# Volume per atom, density and formation energy across crystals of space group P4/mmm

For 7 crystals of space group P4/mmm, the volume per atom, density and formation energy below were calculated with MACE-MPA-0 in MACE 0.3.16. The column for mean atomic mass is derived from the formula alone.

```
crystal     volume per atom (Å³)  mean atomic mass (u)  density (g/cm³)  formation energy (eV/atom)
NbV3C4                     9.684                 36.72             6.30                      −0.414
LaLuAl2O6                 10.472                 46.38             7.35                      −3.373
AlGaNi2                   12.202                 53.52             7.28                      −0.512
FeCo3                     11.373                 58.16             8.49                       0.026
NiIrSi4                   14.525                 60.54             6.92                      −0.445
Al4CoPtRh2                13.336                 70.97             8.84                      −0.923
ZrHfN2                    11.940                 74.43            10.35                      −1.777
```

The mean atomic mass tends to be higher where the volume per atom is larger. NiIrSi4 runs against this: its volume per atom is larger than that of ZrHfN2 (14.525 Å³ against 11.940 Å³), but its mean atomic mass is lower (60.54 u against 74.43 u). The volume per atom is largest for NiIrSi4 (14.525 Å³) and smallest for NbV3C4 (9.684 Å³).